The table below lists band gap, effective hole mass and effective electron mass for 9 crystals that contain titanium, all calculated with PBE in CP2K. The crystal structures were relaxed beforehand with PBEsol.

```
crystal	band gap (eV)	hole mass (mₑ)	electron mass (mₑ)
Zr2HfTiO8 (C2/m)	2.48	2.080	1.12
HfTi2SiO8 (Pmm2)	1.67	1.919	0.80
Hf2TiSiO8 (Imm2)	2.26	1.782	1.43
SrTiO3 (P6_3/mmc)	1.81	1.436	0.63
BaCaTi2O6 (Pm)	2.13	1.192	0.68
Ba3Ti2SnO9 (Pmm2)	2.23	1.130	1.54
La4Hf3TiO14 (R-3m)	3.35	0.715	2.06
ZrTiGePbO6 (Pmm2)	1.76	0.696	0.41
ZrTi2Pb3O9 (P4mm)	1.53	0.486	0.82
```

In most cases the crystal with the larger effective electron mass also has the larger band gap. Compare ZrTi2Pb3O9 with SrTiO3: effective electron mass is 0.82 mₑ and 0.63 mₑ, band gap is 1.53 eV and 1.81 eV. So ZrTi2Pb3O9 has the larger effective electron mass but the smaller band gap.